We have now calculated the density of states near the Fermi level, distance to the site's neighbours and substitution energy for 15 zirconium-doped crystals, using PBE in the unnamed plane-wave code, and the results are collected in the table.

```
crystal    crystal structure                      defect  DOS within 0.4 eV of the Fermi level (states/eV per atom)  mean distance to neighbours (Å)  substitution energy (eV)
Ta3Nb2C5                R-3m  Zr-doped, cell of 40 atoms                                                        0.3                             2.29                     -0.75
Ta2Nb3C5                R-3m  Zr-doped, cell of 40 atoms                                                        0.3                             2.29                     -0.67
NbMoN2                  P3m1  Zr-doped, cell of 32 atoms                                                        0.3                             2.30                     -0.67
HfTa2C3                 Immm  Zr-doped, cell of 30 atoms                                                        0.3                             2.31                     -0.61
ScGaInSb3               I4mm  Zr-doped, cell of 30 atoms                                                        0.4                             2.87                     -0.53
HfTi4N5                 R-3m  Zr-doped, cell of 40 atoms                                                        0.4                             2.24                     -0.03
HfOs2               P6_3/mmc  Zr-doped, cell of 36 atoms                                                        0.9                             3.10                     -0.02
Hf8C5                   R-3m  Zr-doped, cell of 26 atoms                                                        0.4                             2.29                      0.02
Ti4Al3Ga                Pmmm  Zr-doped, cell of 32 atoms                                                        0.8                             2.89                      0.05
HfTiCN                   R3m  Zr-doped, cell of 28 atoms                                                        0.3                             2.28                      0.09
TiTa2NbC4                R3m  Zr-doped, cell of 32 atoms                                                        0.3                             2.27                      0.18
HfMoC2                 P-3m1  Zr-doped, cell of 36 atoms                                                        0.4                             2.35                      0.18
YAl2             cubic Laves  Zr-doped, cell of 24 atoms                                                        0.5                             3.25                      0.21
Ti3WC4                  R-3m  Zr-doped, cell of 32 atoms                                                        0.3                             2.25                      0.50
YAuGe                 P6_3mc  Zr-doped, cell of 24 atoms                                                        0.3                             3.20                      1.35
```

None of the other crystals reaches the substitution energy of Zr-doped YAuGe, which is 1.35 eV, and none goes below that of Zr-doped Ta3Nb2C5, which is -0.75 eV. The substitution energy and the distance to the site's neighbours don't seem to be connected in any clear way here. Splitting the table, we find a mean substitution energy of -0.48 eV for the 4 crystals that contain niobium and 0.11 eV for the others. For these defects, which are neutral, the energies assume atoms are exchanged with the pure elements.